### Point defects in crystals that contain selenium: defect formation energy and gap between filled and empty levels

The table lists the defect formation energy and gap between filled and empty levels of 15 point defects in crystals that contain selenium, calculated with r2SCAN+D3(BJ) in VASP 6.6.1.

<table>
<tr><th>crystal</th><th>crystal structure</th><th>defect</th><th>defect formation energy (eV)</th><th>gap between filled and empty levels (eV)</th></tr>
<tr><td>ZrHfSe2S2</td><td>P-3m1</td><td>S-on-Se antisite, cell of 24 atoms</td><td>-0.50</td><td>0.69</td></tr>
<tr><td>HfSeS</td><td>P2_1/m</td><td>Se-on-S antisite, cell of 24 atoms</td><td>0.50</td><td>0.99</td></tr>
<tr><td>AlSe</td><td>C2/m</td><td>Al vacancy, cell of 35 atoms</td><td>1.21</td><td>0.00</td></tr>
<tr><td>Sb2Te2Se</td><td>Cm</td><td>Te vacancy (site 1 of 4), cell of 29 atoms</td><td>1.43</td><td>0.45</td></tr>
<tr><td>Sn4SeS7</td><td>Cm</td><td>O interstitial, cell of 25 atoms</td><td>-0.54</td><td>0.92</td></tr>
<tr><td>Sn4Se7S</td><td>Pm</td><td>S-on-Sn antisite (site 3 of 4), cell of 24 atoms</td><td>2.77</td><td>0.95</td></tr>
<tr><td>ZrSeS</td><td>P3m1</td><td>S-on-Se antisite, cell of 27 atoms</td><td>-0.42</td><td>0.98</td></tr>
<tr><td>Se</td><td>P3_121</td><td>Se interstitial, cell of 28 atoms</td><td>1.25</td><td>0.96</td></tr>
<tr><td>WMoTeSe3</td><td>P3m1</td><td>Se vacancy (site 6 of 6), cell of 35 atoms</td><td>3.35</td><td>0.31</td></tr>
<tr><td>GaInSe2</td><td>P3m1</td><td>Ga-on-In antisite (site 3 of 3), cell of 36 atoms</td><td>-0.12</td><td>0.96</td></tr>
<tr><td>TiSnSeS3</td><td>P3m1</td><td>Se-on-S antisite (site 1 of 6), cell of 36 atoms</td><td>0.38</td><td>0.06</td></tr>
<tr><td>BiSeI</td><td>Pnma</td><td>I vacancy, cell of 23 atoms</td><td>2.46</td><td>0.00</td></tr>
<tr><td>BiSe</td><td>P-3m1</td><td>Se vacancy (site 1 of 3), cell of 35 atoms</td><td>2.05</td><td>0.00</td></tr>
<tr><td>Hf4TiSe10</td><td>P-3m1</td><td>Se vacancy (site 4 of 5), cell of 59 atoms</td><td>2.75</td><td>0.00</td></tr>
<tr><td>Bi2SeO5</td><td>Aem2</td><td>Bi vacancy (site 2 of 3), cell of 31 atoms</td><td>6.55</td><td>1.04</td></tr>
</table>

Knowing the defect formation energy of a crystal in this table tells little about its gap between filled and empty levels. With a defect formation energy of 2.77 eV for the S-on-Sn antisite in Sn4Se7S and 2.75 eV for the Se vacancy in Hf4TiSe10, the two are close, yet their gaps between filled and empty levels differ: 0.95 eV against 0.00 eV. The defects are neutral. Their energies refer to atoms exchanged with the pure elements.